The table gives the volume per atom and density of 15 elemental crystals, all of which I computed at the PBE+TS level using VASP.

| crystal | volume per atom (Å³) | density (g/cm³) |
|---|---|---|
| Nb (bcc) | 16.4 | 9.4 |
| Mg (hcp) | 20.4 | 2.0 |
| Cu (fcc) | 11.1 | 9.5 |
| Ni (fcc) | 10.0 | 9.7 |
| Au (fcc) | 17.4 | 18.8 |
| Al (fcc) | 15.1 | 3.0 |
| Os (hcp) | 13.8 | 22.9 |
| Ge (diamond) | 23.5 | 5.1 |
| B (Pm-3m) | 6.4 | 2.8 |
| W (bcc) | 15.3 | 19.9 |
| C (P6_3/mmc) | 5.6 | 3.6 |
| Te (P4/nmm) | 36.7 | 5.8 |
| Zr (bcc) | 19.9 | 7.6 |
| Cu (Cmcm) | 11.9 | 8.9 |
| Te (R-3m) | 32.0 | 6.6 |

The density does not follow the volume per atom in any clear way here. I obtain each density as the mean atomic mass in u over the volume per atom in Å³, multiplied by 1.6605 to convert to g/cm³. The density ranges from 2.0 g/cm³ for Mg to 22.9 g/cm³ for Os.